# Table of maximum atomic spin moments for crystals of three elements

The table below lists the maximum atomic spin moments of 16 crystals of three elements, calculated with PW91 in SIESTA. Structural relaxation preceded the calculations and was carried out with PBEsol. The mean atomic mass is not a calculated result but follows directly from the chemical formula.

```
crystal	mean atomic mass (u)	max. spin moment of an atom (μB)
MnZnS2 (Cm)	46	4.307
LiMn2O3 (C2/c)	27	4.070
BiFeO3 (P4mm)	63	3.890
Mn2ZnSe4 (spinel)	70	3.758
NaMnF4 (Cmmm)	26	3.642
GeFe2O4 (spinel)	35	3.604
Mg14VGa (Amm2)	29	2.861
Fe3Co2Ni7 (P-4m2)	58	2.859
Fe2Co3Pt (Pmm2)	81	2.708
Fe2Co3Ni (Pmm2)	58	2.572
CoNiPd (P3m1)	75	1.817
NbVO4 (Cmmm)	35	1.492
Fe3CoB4 (Pm)	34	1.256
VSnO4 (Cmmm)	39	1.004
Nb2Co7Mo4 (R3m)	76	0.896
VSiC2 (P3m1)	26	0.652
```

A trend linking the mean atomic mass to the maximum atomic spin moment cannot be discerned among these values. For the 4 crystals that contain manganese, the mean maximum atomic spin moment comes to 3.944 μB, whereas the other crystals average 2.134 μB.